Crystals that contain molybdenum, calculated mean nearest-neighbour distance and density

For 7 crystals that contain molybdenum, the mean nearest-neighbour distance and density were calculated at the PBEsol level in GPAW 26.7.0. The results are tabulated below. No calculation was needed for the mean atomic mass, which followed from the formula.

| crystal | mean nearest-neighbour distance (Å) | density (g/cm³) | mean atomic mass (u) |
|---|---|---|---|
| TaMoB4 (Pmmm) | 1.97 | 10.01 | 53.36 |
| SrMoO3 (cubic perovskite) | 2.14 | 6.24 | 46.31 |
| W2MoN3 (R32) | 2.17 | 14.00 | 84.28 |
| PdMoGe (P4/nmm) | 2.57 | 9.78 | 91.67 |
| Zr3VRuMoSi3 (Pm) | 2.58 | 6.99 | 67.32 |
| Ti2Al12WMo (I4/mmm) | 2.68 | 4.80 | 43.71 |
| PtIrWMo (Pmm2) | 2.72 | 18.76 | 166.77 |

As a rule, where the density was higher, the mean atomic mass was higher too. TaMoB4 and PdMoGe went against this trend. TaMoB4 had the higher density of the two (10.01 g/cm³ against 9.78 g/cm³), yet its mean atomic mass was lower: 53.36 u against 91.67 u. Of the entries, 3 contain tungsten. Their mean density was 12.52 g/cm³, against 8.25 g/cm³ for the others. PtIrWMo came out with the highest density, 18.76 g/cm³. At the other end, Ti2Al12WMo gave 4.80 g/cm³.